This table holds density, volume per atom and density of states near the Fermi level for 15 crystals of space group Cmcm. The values come from LDA calculations run in CP2K. Mean atomic masses are listed for reference. They follow from the formula alone.

\begin{tabular}{lrrrr}
\hline
crystal & density (g/cm³) & volume per atom (Å³) & DOS within 0.2 eV of the Fermi level (states/eV per atom) & mean atomic mass (u) \\
\hline
CaGe & 4.0 & 23.53 & 0.452 & 56.35 \\
ZrNi & 8.0 & 15.62 & 0.700 & 74.96 \\
TiHS2 & 3.3 & 14.25 & 0.367 & 28.25 \\
NiB & 7.6 & 7.61 & 0.274 & 34.75 \\
NiSnH3 & 5.6 & 10.66 & 0.113 & 36.09 \\
AlSb & 5.4 & 22.81 & 0.369 & 74.37 \\
LaTe3 & 6.9 & 31.18 & 0.269 & 130.43 \\
NiHS2 & 3.8 & 13.41 & 0.314 & 30.96 \\
SiH4 & 1.6 & 6.67 & 0.124 & 6.42 \\
AlNi & 6.1 & 11.70 & 0.405 & 42.84 \\
CoHSe2 & 5.7 & 15.79 & 0.382 & 54.47 \\
TiCu2 & 7.7 & 12.52 & 0.516 & 58.32 \\
CoHS2 & 3.9 & 13.13 & 0.241 & 31.02 \\
NiP & 6.5 & 11.47 & 0.419 & 44.83 \\
CrHSe2 & 5.0 & 17.66 & 0.172 & 52.74 \\
\hline
\end{tabular}

LaTe3 tops the table in volume per atom with 31.18 Å³, while SiH4 comes last with 6.67 Å³. There is a tendency for the volume per atom to be larger in crystals whose mean atomic mass is higher. The tendency does not hold for NiP and TiHS2. The mean atomic mass of NiP is higher, at 44.83 u against 28.25 u, but its volume per atom is smaller: 11.47 Å³ against 14.25 Å³. A mean volume per atom of 11.74 Å³ holds for the 6 crystals that contain nickel, compared with 17.50 Å³ for the others.